## Maximum shift of a host atom, outward shift of the neighbours and defect formation energy for a set of point defects in crystals that contain tellurium

The table lists the maximum shift of a host atom, outward shift of the neighbours and defect formation energy of 9 point defects in crystals that contain tellurium, calculated with MACE-MPA-0 in MACE.

| crystal | crystal structure | defect | max. shift of a host atom (Å) | mean outward shift of neighbours (Å) | defect formation energy (eV) |
|---|---|---|---|---|---|
| Cd6TeSe5 | Cm | Se vacancy (site 3 of 5), cell of 23 atoms | 1.12 | −0.3 | 2.6 |
| SiBiTe3 | – | Si-on-Bi antisite, sheet, cell of 30 atoms | 0.31 | −0.3 | 1.0 |
| FeTe | NiAs type | Te vacancy, cell of 31 atoms | 0.13 | 0.1 | 2.0 |
| Bi2TeO2 | I4/mmm | Te-on-Bi antisite, cell of 25 atoms | 0.14 | −0.1 | 1.9 |
| CdPb5TeS5 | Cm | Pb vacancy (site 3 of 5), cell of 23 atoms | 0.19 | 0.1 | 2.0 |
| HfTe3 | – | Te vacancy (next to 4 Hf), sheet, cell of 31 atoms | 0.23 | 0.2 | 0.7 |
| InSb3Te6 | – | Te-on-Sb antisite (site 1 of 3), sheet, cell of 20 atoms | 0.23 | 0.0 | 0.7 |
| Ga2Ag2Te3S | C2 | Ag vacancy, cell of 31 atoms | 0.22 | −0.2 | 0.4 |
| Sc2GeTe4 | I-4m2 | Ge-on-Sc antisite (site 2 of 2), cell of 35 atoms | 0.30 | 0.1 | 3.0 |

The Ge-on-Sc antisite in Sc2GeTe4 has the highest defect formation energy in the table, 3.0 eV. The Ag vacancy in Ga2Ag2Te3S has the lowest defect formation energy, 0.4 eV. Sorting by maximum shift of a host atom does not sort the crystals by defect formation energy in any clear way. Each defect is neutral, and its energy is taken for atoms exchanged with the pure elements.